# Table of minimum direct gaps for crystals that contain oxygen

The table lists the minimum direct gaps of 16 crystals that contain oxygen, calculated with r2SCAN in Quantum ESPRESSO 7.5. The structures were not relaxed with the method used here but with LDA. The mean atomic mass is not a result of the calculations but follows from the formula.

```json
[
  {"crystal": "Ta2O5 (I4/mmm)", "mean atomic mass (u)": 63, "minimum direct gap (eV)": 1.792},
  {"crystal": "Na2TaNbO6 (R3)", "mean atomic mass (u)": 42, "minimum direct gap (eV)": 3.112},
  {"crystal": "SrLa2HfO6 (P2_1/c)", "mean atomic mass (u)": 64, "minimum direct gap (eV)": 5.378},
  {"crystal": "Ba2HfTiO6 (Pmm2)", "mean atomic mass (u)": 60, "minimum direct gap (eV)": 2.998},
  {"crystal": "MgZnO2 (P3m1)", "mean atomic mass (u)": 30, "minimum direct gap (eV)": 2.412},
  {"crystal": "Mg3ZnO4 (P4/mmm)", "mean atomic mass (u)": 25, "minimum direct gap (eV)": 4.598},
  {"crystal": "LaYAl2O6 (R32)", "mean atomic mass (u)": 38, "minimum direct gap (eV)": 5.316},
  {"crystal": "NaLaTi2O6 (P4/mmm)", "mean atomic mass (u)": 35, "minimum direct gap (eV)": 2.792},
  {"crystal": "BaCaZr2O6 (Amm2)", "mean atomic mass (u)": 46, "minimum direct gap (eV)": 4.340},
  {"crystal": "KNO3 (Pnma)", "mean atomic mass (u)": 20, "minimum direct gap (eV)": 3.370},
  {"crystal": "BaSrZr2O6 (Amm2)", "mean atomic mass (u)": 50, "minimum direct gap (eV)": 4.196},
  {"crystal": "Ta2O5 (Cmmm)", "mean atomic mass (u)": 63, "minimum direct gap (eV)": 2.926},
  {"crystal": "LiBO2 (P3m1)", "mean atomic mass (u)": 12, "minimum direct gap (eV)": 4.680},
  {"crystal": "HfTiO4 (Pc)", "mean atomic mass (u)": 48, "minimum direct gap (eV)": 3.586},
  {"crystal": "MgO (P6_3/mmc)", "mean atomic mass (u)": 20, "minimum direct gap (eV)": 4.161},
  {"crystal": "TiSiO4 (Cmmm)", "mean atomic mass (u)": 23, "minimum direct gap (eV)": 1.633}
]
```

The table shows no clear relation between the minimum direct gap and the mean atomic mass. For the 3 crystals that contain tantalum, the mean minimum direct gap is 2.610 eV, against 3.805 eV for the rest. Although BaSrZr2O6 and MgO are close in minimum direct gap (4.196 eV against 4.161 eV), their mean atomic masses are 50 u and 20 u.